We report the mean nearest-neighbour distance, band gap and electron affinity of 6 films with (010) faces that contain oxygen. All values were obtained from optB88-vdW calculations performed with CP2K 2026.2.

```
crystal           crystal structure                    film  mean nearest-neighbour distance (Å)  band gap (eV)  electron affinity (eV)
Hf3Sn3Se4O8(010)                  –  7 Å, Se at the surface                                2.154           0.39                    5.51
Hf3Sn3S4O8(010)                   –   7 Å, S at the surface                                2.123           1.22                    5.76
HfSnO4(010)                       –   7 Å, O at the surface                                2.009           2.24                    5.85
Li2O(010)                      Pnma                   6.2 Å                                1.882           2.36                    1.61
ZrTiO4(010)                P2_12_12                  12.8 Å                                1.924           2.69                    4.21
LaCO(010)                      C2/m                   7.9 Å                                1.961           2.98                    1.81
```

The largest mean nearest-neighbour distance in the table, 2.154 Å, belongs to Hf3Sn3Se4O8(010), and the smallest, 1.882 Å, to Li2O(010). The data indicate an inverse tendency: where the mean nearest-neighbour distance is larger, the band gap is mostly smaller. This tendency is not without exceptions. Although LaCO(010) has the larger mean nearest-neighbour distance (1.961 Å against 1.882 Å for Li2O(010)), its band gap of 2.98 eV is larger than that of Li2O(010), 2.36 eV.